Here we look at 7 point defects in crystals that contain iron. Their maximum atomic spin moment and density of states near the Fermi level, as listed below, are results of calculations with PBE, performed in GPAW. The geometry of each crystal was fixed in advance by a relaxation with PBEsol.

```
crystal	crystal structure	defect	max. spin moment of an atom (μB)	DOS within 0.4 eV of the Fermi level (states/eV per atom)
LiFeAs	P4/nmm	Li vacancy, cell of 23 atoms	0.826	0.6
FeB	Cmcm	25% Cr	1.501	0.7
Fe2B	I4/mcm	25% Mn	1.687	0.9
GaFe6Bi	P-6m2	Cu-doped, cell of 24 atoms	2.228	0.8
TaFe2	cubic Laves	Fe-on-Ta antisite, cell of 24 atoms	2.336	1.2
AlFe3	Fm-3m	Si-doped, cell of 32 atoms	2.343	1.0
MnFe2Ni5Pt4	P4mm	20% Au	3.366	0.9
```

Of the crystals in the table, MnFe2Ni5Pt4 with 20% Au has the largest maximum atomic spin moment, 3.366 μB, and the Li vacancy in LiFeAs has the smallest, 0.826 μB. When we compare maximum atomic spin moment and density of states near the Fermi level, we find that the two tend to rise together: a larger maximum atomic spin moment mostly goes with a higher density of states near the Fermi level. Not every crystal fits this picture. For MnFe2Ni5Pt4 with 20% Au the maximum atomic spin moment is 3.366 μB, which is larger than the 2.336 μB of the Fe-on-Ta antisite in TaFe2, but for the Fe-on-Ta antisite in TaFe2 the density of states near the Fermi level is 1.2 states/eV per atom, and that of MnFe2Ni5Pt4 with 20% Au, 0.9 states/eV per atom, is lower.